The table lists the Fermi velocity, formation energy and mean nearest-neighbour distance of 10 crystals of space group R-3m, calculated with optB86b-vdW in VASP 6.6.1. The column of mean atomic mass derives from composition alone.

```
crystal  mean Fermi velocity (×10⁵ m/s)  mean atomic mass (u)  formation energy (eV/atom)  mean nearest-neighbour distance (Å)
Hf2GaC                              6.1                109.68                       -0.81                                 2.43
YZrN2                               8.2                 52.04                       -2.01                                 2.33
InSb                                9.8                118.29                        0.01                                 3.05
Ti2GaC                              4.2                 44.37                       -0.81                                 2.28
GaPb                               12.1                138.46                        0.10                                 3.22
TiCo                                3.7                 53.40                       -0.11                                 2.49
LaZrN2                              7.3                 64.54                       -1.79                                 2.37
Nb2GaC                              4.8                 66.89                       -0.53                                 2.34
V2GaC                               3.1                 45.90                       -0.51                                 2.19
LuZrN2                              8.2                 73.55                       -2.04                                 2.31
```

Where the mean atomic mass is higher, the Fermi velocity is mostly higher too. Compare Nb2GaC and YZrN2. The mean atomic mass is higher for Nb2GaC (66.89 u) than for YZrN2 (52.04 u), while the Fermi velocity is lower for Nb2GaC (4.8 ×10⁵ m/s) than for YZrN2 (8.2 ×10⁵ m/s). At the two ends of the range in Fermi velocity stand GaPb, with 12.1 ×10⁵ m/s, and V2GaC, with 3.1 ×10⁵ m/s. Crystals that contain carbon, 4 in number, show a mean Fermi velocity of 4.5 ×10⁵ m/s, while the others show 8.2 ×10⁵ m/s.